Values of formation energy and band gap calculated for crystals that contain lithium

The table lists the formation energy and band gap of 8 crystals that contain lithium, calculated with r2SCAN in the unnamed code.

| crystal | structure | formation energy (eV/atom) | band gap (eV) |
|---|---|---|---|
| Li6Si2SnF18 | P3 | -3.24 | 7.1 |
| Li6SiSn2F18 | P3 | -3.10 | 6.6 |
| Li2TaNbO6 | R3 | -2.87 | 4.1 |
| Li3Al2GaO6 | Cm | -2.46 | 2.2 |
| Li3AlGa2O6 | Cm | -2.23 | 1.8 |
| Li2CO3 | P6_3/mmc | -1.88 | 4.7 |
| LiNbSe3 | R3c | -0.92 | 0.9 |
| Li2InSbSe4 | I-4m2 | -0.82 | 0.0 |

At the top of the band gap scale stands Li6Si2SnF18 with 7.1 eV, at the bottom Li2InSbSe4 with 0.0 eV. The band gap broadly decreases as the formation energy increases across the table. Compared with Li3Al2GaO6, Li2CO3 has a higher formation energy (-1.88 eV/atom against -2.46 eV/atom) but a larger band gap (4.7 eV against 2.2 eV), contrary to the trend. The calculations leave open whether each of these crystals can be made, and several exist only as theoretical structures.